**Volume per atom, phonon-limited resistivity at 300 K and electron mean free path at 300 K for a set of crystals that contain tungsten**

The volume per atom, phonon-limited resistivity at 300 K and electron mean free path at 300 K were calculated for 14 crystals that contain tungsten. The method is PBEsol. The program is the unnamed code.

```
crystal  structure  volume per atom (Å³)  resistivity from phonons at 300 K (μΩ cm)  electron mean free path at 300 K (nm)
Al5RhW2     P4/mmm                 14.75                                         61                                   2.90
TiAl6W      P4/mmm                 15.08                                         47                                   7.86
NbWC2         Imm2                 10.78                                         27                                   4.11
WMoC2        P-3m1                 10.31                                         24                                   6.52
NiW2B2        Immm                 10.16                                         24                                   8.08
TaWN2         Imm2                 10.33                                         21                                   5.28
TiW          Fd-3m                 15.68                                         20                                   2.42
Pt3W        I4/mmm                 14.99                                         17                                   6.14
Ta3WC2        P3m1                 13.26                                         16                                  10.71
W7Mo          Pm-3                 15.89                                         14                                  10.95
AlCo2W      P4/mmm                 11.93                                          9                                  16.23
Ta3W2       I4/mmm                 16.73                                          9                                   8.46
TaW2         P-3m1                 16.21                                          4                                  23.64
TaWMo         I4mm                 16.11                                          4                                  27.12
```

The phonon-limited resistivity at 300 K and the electron mean free path at 300 K tend to move in opposite directions. A higher phonon-limited resistivity at 300 K mostly goes with a shorter electron mean free path at 300 K. TiAl6W is an exception. Its phonon-limited resistivity at 300 K is higher than that of TiW (47 μΩ cm against 20 μΩ cm). But its electron mean free path at 300 K is longer: 7.86 nm against 2.42 nm. The trend likewise fails for NiW2B2 and Pt3W. With 24 μΩ cm, NiW2B2 has a higher phonon-limited resistivity at 300 K than Pt3W at 17 μΩ cm. But NiW2B2 has a longer electron mean free path at 300 K: 8.08 nm against 6.14 nm. The electron mean free path at 300 K ranges from 2.42 nm for TiW to 27.12 nm for TaWMo. Among the crystals, 5 contain tantalum. On average, their electron mean free path at 300 K is 15.04 nm. The remaining crystals average 7.25 nm.